Each of the 11 films that contain copper below appears with its surface energy and work function. The values come from calculations with LDA in SIESTA 5.4.2.

```
crystal        crystal structure    film  surface energy (J/m²)  work function (eV)
Cu2GeSe3(010)               Imm2   5.9 Å                  0.560                5.04
MgCuO2(001)             I4_1/amd   6.8 Å                  0.786                4.86
CuAuSn(001)               I4/mmm  19.2 Å                  1.036                4.69
Ca2CuO3(001)                Immm   6.0 Å                  1.117                2.68
CuSn(10-10)            NiAs type  10.7 Å                  1.239                4.46
Cu2AgSn(010)              P2_1/m   4.3 Å                  1.300                4.71
AlCu(010)                   C2/m   8.0 Å                  1.715                4.73
Al4CuRu(100)                I422   6.0 Å                  2.057                4.23
Cu4Pt(10-11)                R-3m   9.0 Å                  2.420                4.94
NiCu(110)                 P4/mmm  13.8 Å                  2.864                4.95
TiCu(001)                 P4/nmm   5.8 Å                  3.292                3.55
```

Across the table, the surface energy and the work function appear unrelated. The work function ranges from 2.68 eV for Ca2CuO3(001) to 5.04 eV for Cu2GeSe3(010).